### Point defects in crystals that contain bismuth, with distance to the site's neighbours and change in volume per atom

Calculated distance to the site's neighbours and change in volume per atom are tabulated for 10 point defects in crystals that contain bismuth. Calculations were done with rev-vdW-DF2 in VASP 6.6.1.

```
crystal     crystal structure                      defect  mean distance to neighbours (Å)  change in volume (%)
Bi4Se3                   R-3m                    6.25% Pb                           3.0729                  0.02
CuBiSCl2                 Cmcm                    16.7% Zn                           2.3561                  1.89
Bi3SbTe6                  R3m                    16.7% As                           2.8764                 -5.74
GeBi2Se4                  R3m  Sb-doped, cell of 28 atoms                           2.7480                  1.63
GaIn3Bi3Sb               Pmm2                    8.33% Sn                           3.5171                  0.50
BiSbTe2Se                  Cm  Ge-doped, cell of 30 atoms                           2.9790                 -1.99
ScGeBiTe4                 R3m  Ga-doped, cell of 28 atoms                           3.2042                  1.26
Bi3TeSe2                 P3m1                    8.33% Cl                           3.0100                  0.45
Bi2Te3                   R-3m  Sb-doped, cell of 35 atoms                           3.0514                 -1.06
Ge2Bi2Te5               P-3m1  As-doped, cell of 36 atoms                           2.9237                 -1.95
```

No clear relation between the change in volume per atom and the distance to the site's neighbours is seen in this table. At 1.89 %, the change in volume per atom of CuBiSCl2 with 16.7% Zn is the largest in the table. The smallest is that of Bi3SbTe6 with 16.7% As, at -5.74 %.